# Crystals with the half-Heusler structure: mean nearest-neighbour distance and bulk modulus

The table lists 14 crystals with the half-Heusler structure with their mean nearest-neighbour distance and bulk modulus, calculated with r2SCAN in VASP. The mean atomic mass requires no calculation beyond the formula.

| crystal | mean atomic mass (u) | mean nearest-neighbour distance (Å) | bulk modulus (GPa) |
|---|---|---|---|
| YNiBi | 118.86 | 2.7956 | 87.10 |
| YPdBi | 134.77 | 2.8973 | 85.75 |
| VFeSb | 76.18 | 2.4918 | 175.74 |
| CoSiGe | 53.22 | 2.3581 | 160.46 |
| LuNiBi | 147.55 | 2.7545 | 93.83 |
| CoPtSi | 94.03 | 2.3673 | 221.20 |
| NiSiGe | 53.14 | 2.3988 | 138.37 |
| YPdSb | 105.70 | 2.8481 | 95.91 |
| YCdPd | 102.58 | 2.8713 | 76.24 |
| HfNF | 70.50 | 2.2161 | 235.57 |
| YPtSb | 135.25 | 2.8514 | 107.91 |
| PdPtSi | 109.86 | 2.4654 | 203.45 |
| LuNiSb | 118.47 | 2.6990 | 105.85 |
| NiRuSi | 62.62 | 2.3691 | 207.60 |

Where the mean nearest-neighbour distance is larger, the bulk modulus is mostly lower. An exception is YPtSb: its mean nearest-neighbour distance is larger than that of LuNiBi (2.8514 Å against 2.7545 Å), yet its bulk modulus is higher (107.91 GPa against 93.83 GPa). YPdBi has the largest mean nearest-neighbour distance (2.8973 Å) and HfNF the smallest mean nearest-neighbour distance (2.2161 Å).